# The electron affinity, ionisation energy and band gap of films with (100) faces

Calculations with revTPSS in VASP provided the electron affinity, ionisation energy and band gap of 9 films with (100) faces, which are listed in the table below. The geometries had been optimized with PBE prior to the calculations reported here.

| crystal | crystal structure | film | electron affinity (eV) | ionisation energy (eV) | band gap (eV) |
|---|---|---|---|---|---|
| AlGa2Sb2As(100) | Imm2 | 8.6 Å | 4.178 | 4.727 | 0.55 |
| NaBiS2(100) | Fdd2 | 8.1 Å | 2.997 | 4.885 | 1.89 |
| Al2SbAs(100) | P-4m2 | 14.8 Å | 4.422 | 4.948 | 0.53 |
| AlInSbN3(100) | – | 10 Å, Sb at the surface | 3.199 | 5.067 | 1.87 |
| AlIn2N3(100) | – | 10 Å, In at the surface | 4.328 | 5.142 | 0.81 |
| Cd3TeSeS(100) | Imm2 | 8.9 Å | 4.161 | 5.477 | 1.32 |
| GeSe2(100) | Fdd2 | 9.8 Å | 4.244 | 5.537 | 1.29 |
| BaSrZrHfO6(100) | I-4 | 11.7 Å | 2.022 | 5.761 | 3.74 |
| CsAuBr3(100) | I4/mmm | 7.9 Å | 4.941 | 6.465 | 1.52 |

The band gap ranges from 0.53 eV for Al2SbAs(100) to 3.74 eV for BaSrZrHfO6(100). A crystal with a larger electron affinity usually has a smaller band gap, with some exceptions. One counterexample is CsAuBr3(100), whose electron affinity of 4.941 eV is larger than that of AlGa2Sb2As(100) (4.178 eV). Its band gap of 1.52 eV is nevertheless larger than the 0.55 eV found for AlGa2Sb2As(100). Averaged over the 4 crystals that contain aluminium, the band gap is 0.94 eV. For the remaining crystals the mean is 1.95 eV.